**The band gaps of crystals that contain oxygen**

The table below gives the band gaps of 10 crystals that contain oxygen, calculated with HSE06+D3(BJ) in the unnamed code. The structures used had previously been relaxed with PBEsol. The mean atomic mass is not a calculated result but follows from the formula.

| crystal | structure | band gap (eV) | mean atomic mass (u) |
|---|---|---|---|
| Al2O3 | R-3c | 7.987 | 20.39 |
| BaCaHfSnO6 | I-4 | 5.792 | 57.06 |
| GeO2 | P6_422 | 5.164 | 34.88 |
| YScO3 | R-3c | 4.951 | 36.37 |
| LuScO3 | R-3c | 4.751 | 53.58 |
| HfTiO4 | P-42_1m | 3.973 | 48.39 |
| Ba2TiSnO6 | Amm2 | 3.916 | 53.72 |
| TiGeO4 | Pmmm | 3.126 | 30.75 |
| ZrTiGe2O8 | Immm | 3.111 | 34.36 |
| Cu2O | Pn-3m | 2.061 | 47.70 |

Of the crystals listed, Al2O3 has the largest band gap (7.987 eV) and Cu2O the smallest band gap (2.061 eV). Judged from this table, mean atomic mass and band gap are not related in any obvious manner. The calculations do not indicate whether all the crystals can be prepared, and some have so far existed only on paper.